# Calculated band gap, mean nearest-neighbour distance, maximum zone-centre phonon frequency without LO shift and minimum optical phonon frequency of crystals of space group C2/m

Here are the calculated band gap, mean nearest-neighbour distance, maximum zone-centre phonon frequency without LO shift and minimum optical phonon frequency of 14 crystals of space group C2/m. Method: PBE+D3(BJ), run in VASP.

| crystal | band gap (eV) | mean nearest-neighbour distance (Å) | max. phonon at Γ, no LO shift (cm⁻¹) | min. optical phonon at Γ (cm⁻¹) |
|---|---|---|---|---|
| ZrSnSe4 | 0.000 | 2.7013 | 244.0 | 30.68 |
| Pt3Se4S2 | 0.000 | 2.4567 | 311.0 | 98.76 |
| P2S3 | 0.000 | 2.1867 | 447.8 | 59.17 |
| AsPTe3 | 0.183 | 2.6864 | 275.6 | 49.59 |
| ZrHf2Se2S4 | 0.545 | 2.5634 | 316.9 | 56.16 |
| GaAgBr4 | 1.027 | 2.5901 | 227.8 | 41.51 |
| HgH4C4N2Cl2 | 2.278 | 1.4765 | 3117.7 | 58.42 |
| BiI3 | 2.297 | 3.0905 | 137.3 | 31.52 |
| CaCdI4 | 2.305 | 3.0367 | 200.7 | 37.83 |
| Cd2HgCl6 | 2.546 | 2.6600 | 222.2 | 29.39 |
| LiBiCl4 | 2.843 | 2.6288 | 267.4 | 65.32 |
| MgZnH4O4 | 3.028 | 1.1990 | 3728.7 | 146.15 |
| ZnCdCl4 | 3.652 | 2.5112 | 239.8 | 55.89 |
| CaCdCl4 | 3.776 | 2.6760 | 254.3 | 53.15 |

Across the table, the mean nearest-neighbour distance ranges from 1.1990 Å for MgZnH4O4 to 3.0905 Å for BiI3. Crystals with a larger mean nearest-neighbour distance mostly have a lower maximum zone-centre phonon frequency without LO shift. Not all crystals follow this. AsPTe3 has a larger mean nearest-neighbour distance than GaAgBr4, 2.6864 Å against 2.5901 Å. Its maximum zone-centre phonon frequency without LO shift, 275.6 cm⁻¹, is still higher than the 227.8 cm⁻¹ of GaAgBr4.